Carbon vacancies and their defect formation energy and density of states near the Fermi level

Set out below are the defect formation energy and density of states near the Fermi level of 10 carbon vacancies. Every value was calculated with Quantum ESPRESSO 7.5, using PBE.

| crystal | crystal structure | defect | defect formation energy (eV) | DOS within 0.4 eV of the Fermi level (states/eV per atom) |
|---|---|---|---|---|
| SiC | Imm2 | C vacancy (site 3 of 3), cell of 29 atoms | 0.0 | 0.130 |
| Si3GeSnC3 | Pmm2 | C vacancy (3-fold site), cell of 31 atoms | 1.7 | 0.175 |
| ZrTa2C3 | Pmmm | C vacancy (site 4 of 4), cell of 23 atoms | 0.4 | 0.268 |
| NbSi3C4 | P3m1 | C vacancy (site 1 of 4), cell of 31 atoms | 3.0 | 0.305 |
| LaC2 | I4/mmm | C vacancy, cell of 23 atoms | 0.9 | 0.317 |
| HfMoCN | P3m1 | C vacancy, cell of 35 atoms | 0.8 | 0.401 |
| MgHfOs2C4 | P4mm | C vacancy (site 2 of 4), cell of 31 atoms | -0.4 | 0.405 |
| NbVC2 | R-3m | C vacancy, cell of 27 atoms | -0.3 | 0.477 |
| TaNbC | P3m1 | C vacancy, cell of 26 atoms | 2.9 | 0.501 |
| Ti4Cr2CN | P-3m1 | C vacancy, cell of 31 atoms | 1.8 | 0.846 |

- Within this table, the defect formation energy and the density of states near the Fermi level show no clear relation to one another.
- The density of states near the Fermi level ranges from 0.130 states/eV per atom for the C vacancy in SiC to 0.846 states/eV per atom for the C vacancy in Ti4Cr2CN.
- Those crystals that contain silicon, 3 in number, average 0.203 states/eV per atom in density of states near the Fermi level, whereas the rest average 0.459 states/eV per atom.

All defects considered are neutral. Their energies are taken with respect to exchange of atoms with the pure elements.